The table below gives the effective electron mass and density of 12 crystals that contain hydrogen, calculated with PBE+D4 in CP2K.

```
crystal     structure  electron mass (mₑ)  density (g/cm³)
Ba2H3NO6        P-62m               3.892            3.921
AgPH2O2          C2/m               0.732            3.584
CsH         rock salt               0.448            3.529
Cs3RbH4         Pm-3m               0.479            3.327
MgZnH4O4         P2/m               0.376            3.175
CsRbH2         P4/mmm               0.479            3.122
CuPH2O2          C2/m               0.971            3.080
CsRb3H4         Pm-3m               0.478            2.913
Cs2CaH2Cl2     P4/mmm               1.209            2.771
RbH         rock salt               0.475            2.725
Rb2CaH2Cl2     P4/mmm               0.904            2.254
LiPH2O2          C2/m               1.018            1.601
```

If we sort the table by density, Ba2H3NO6 comes out on top with 3.921 g/cm³ and LiPH2O2 at the bottom with 1.601 g/cm³. Knowing the effective electron mass of a crystal here tells you little about its density.